**Lattice parameter a, elastic constant C12, Young's modulus and formation energy of crystals with the antifluorite structure that contain platinum**

Below are lattice parameter a, elastic constant C12, Young's modulus and formation energy of 7 crystals with the antifluorite structure that contain platinum. All values were calculated in MACE with MACE-MPA-0.

```
crystal	a (Å)	C12 (GPa)	Young's modulus (GPa)	formation energy (eV/atom)
Al2Pt	5.9327	100	100	-0.900
Pt2Si	5.7220	162	134	-0.729
Mg2Pt	6.2556	45	62	-0.630
Ga2Pt	6.0080	82	47	-0.604
In2Pt	6.4780	68	74	-0.498
Zn2Pt	5.9632	94	38	-0.362
Cd2Pt	6.4438	69	40	-0.244
```

Of all entries, Pt2Si has the highest elastic constant C12 and Mg2Pt the lowest elastic constant C12, at 162 GPa and 45 GPa. In most cases a crystal with a larger lattice parameter a has a lower elastic constant C12.

The trend does not hold for In2Pt and Mg2Pt. In2Pt has the larger lattice parameter a, 6.4780 Å against 6.2556 Å, but its elastic constant C12 is higher, 68 GPa against 45 GPa. The series Al2Pt 100 GPa, Ga2Pt 82 GPa, In2Pt 68 GPa changes one element down a group, and the elastic constant C12 drops with each step.